The table below gives the change in volume per atom and density of states near the Fermi level of 14 point defects in crystals that contain carbon, calculated with LDA in GPAW 26.7.0.

\begin{tabular}{lrrrr}
\hline
crystal & crystal structure & defect & change in volume (\%) & DOS within 0.4 eV of the Fermi level (states/eV per atom) \\
\hline
Co2C & Pnnm & 25\% P & 5.466 & 0.9 \\
TaSiC2 & P6\_3mc & 25\% N & -2.316 & 0.5 \\
W2Si3C5 & P3m1 & 20\% N & -2.066 & 0.4 \\
NbSiC2 & P6\_3mc & As-doped, cell of 32 atoms & 2.898 & 0.4 \\
Ge8Pb3C & Pm & 12.5\% P & -4.400 & 0.3 \\
WMoC2 & P-3m1 & 25\% In & 3.223 & 0.3 \\
Al3InC3 & P-6m2 & Pb-doped, cell of 28 atoms & 0.420 & 0.3 \\
HfTaC2 & R-3m & Zr-doped, cell of 28 atoms & 0.227 & 0.3 \\
Si2Ge3C & Imm2 & 16.7\% Bi & 7.066 & 0.2 \\
Ge3C & R3m & Al-doped, cell of 28 atoms & -1.171 & 0.1 \\
Si7Ge6C & Cm & 7.14\% Ga & 0.494 & 0.1 \\
Si4Ge3C & P-43m & Bi-doped, cell of 64 atoms & 1.159 & 0.1 \\
Si2GeC & Cm & 16.7\% B & 0.741 & 0.1 \\
B13C2 & R-3m & 7.69\% N & -4.562 & 0.1 \\
\hline
\end{tabular}

At 7.066 %, the change in volume per atom of Si2Ge3C with 16.7% Bi exceeds that of every other entry, and at -4.562 %, the change in volume per atom of B13C2 with 7.69% N is below all the rest. Within this set, knowing the density of states near the Fermi level of a crystal says little about its change in volume per atom.